This table gives computed formation energy and maximum atomic spin moment for 18 crystals that contain aluminium. The calculations used PBE+U as implemented in VASP. The mean atomic mass column requires no calculation. The formula alone determines it.

<table>
<tr><th>crystal</th><th>mean atomic mass (u)</th><th>formation energy (eV/atom)</th><th>max. spin moment of an atom (μB)</th></tr>
<tr><td>Gd4AlCo (F-43m)</td><td>119</td><td>-0.210</td><td>7.06</td></tr>
<tr><td>GdAl2Cu (R-3m)</td><td>69</td><td>-0.442</td><td>7.06</td></tr>
<tr><td>Gd3Al2Pt2 (Pbcm)</td><td>131</td><td>-0.908</td><td>7.02</td></tr>
<tr><td>Gd3Al2Au6 (Im-3m)</td><td>155</td><td>-0.625</td><td>7.00</td></tr>
<tr><td>Gd3Al2P4 (C2/c)</td><td>72</td><td>-0.961</td><td>6.99</td></tr>
<tr><td>Gd2Al6Au2Si3 (I4mm)</td><td>73</td><td>-0.419</td><td>6.96</td></tr>
<tr><td>BaGdAl3Au (Fddd)</td><td>95</td><td>-0.406</td><td>6.96</td></tr>
<tr><td>Gd6Al16Ir7 (Fm-3m)</td><td>94</td><td>-0.817</td><td>6.95</td></tr>
<tr><td>EuAl2S4 (Cccm)</td><td>48</td><td>-1.732</td><td>6.74</td></tr>
<tr><td>EuAl8Ga4 (I4/mmm)</td><td>50</td><td>-0.044</td><td>6.73</td></tr>
<tr><td>Al3FeO6 (Pc)</td><td>23</td><td>-2.975</td><td>4.28</td></tr>
<tr><td>ScAl2Fe2O7 (C2/c)</td><td>27</td><td>-2.786</td><td>4.03</td></tr>
<tr><td>Ca2MnAlO5 (Ima2)</td><td>27</td><td>-3.039</td><td>3.85</td></tr>
<tr><td>AlFeAgF6 (P4_2nm)</td><td>34</td><td>-2.813</td><td>3.80</td></tr>
<tr><td>Sr3CrAlO6 (R-3c)</td><td>40</td><td>-2.998</td><td>2.89</td></tr>
<tr><td>VAlCo3O6 (Cm)</td><td>32</td><td>-1.909</td><td>2.65</td></tr>
<tr><td>VAl2F9 (Cmcm)</td><td>23</td><td>-3.654</td><td>1.88</td></tr>
<tr><td>VAlW2O8 (P2/c)</td><td>48</td><td>-2.473</td><td>1.88</td></tr>
</table>

A higher formation energy usually goes with a higher mean atomic mass in this set. EuAl8Ga4 and Gd3Al2Pt2 form an exception. EuAl8Ga4 leads in formation energy, with -0.044 eV/atom against -0.908 eV/atom. Its mean atomic mass is lower nonetheless, with 50 u against 131 u. The formation energy reaches its maximum of -0.044 eV/atom for EuAl8Ga4. Its minimum, -3.654 eV/atom, belongs to VAl2F9. The mean formation energy is -0.599 eV/atom over the 8 crystals that contain gadolinium. It is -2.442 eV/atom over the remaining crystals.